Table of density and density of states near the Fermi level for crystals of space group I4/mmm

Below are 11 crystals of space group I4/mmm. For each one the density and density of states near the Fermi level were calculated with PBE, using VASP 6.6.1. Measured volumes are usually slightly smaller than those from PBE. For this reason the calculated densities are slightly too low.

| crystal | density (g/cm³) | DOS within 0.2 eV of the Fermi level (states/eV per atom) |
|---|---|---|
| Li3AuBr4 | 4.925 | 0.087 |
| CoPd2Si6 | 5.419 | 0.249 |
| Hf3Nb2C5 | 10.823 | 0.277 |
| Ag | 9.973 | 0.281 |
| TiTa2C3 | 11.297 | 0.320 |
| Ca2CrO4 | 3.908 | 0.354 |
| Ta2S5 | 3.604 | 0.435 |
| Ta2Se5 | 4.491 | 0.512 |
| Ti2WN3 | 9.061 | 0.524 |
| Ta2Te5 | 4.706 | 0.664 |
| Cu2Ir | 13.606 | 0.904 |

- Cu2Ir has the highest density of states near the Fermi level in the table, 0.904 states/eV per atom. The lowest density of states near the Fermi level belongs to Li3AuBr4, with 0.087 states/eV per atom.
- Is the density related to the density of states near the Fermi level here? The table shows no clear link.
- Consider Ta2S5 0.435 states/eV per atom, Ta2Se5 0.512 states/eV per atom, Ta2Te5 0.664 states/eV per atom. Only one element is replaced, by the next one down the group. The density of states near the Fermi level goes up every time.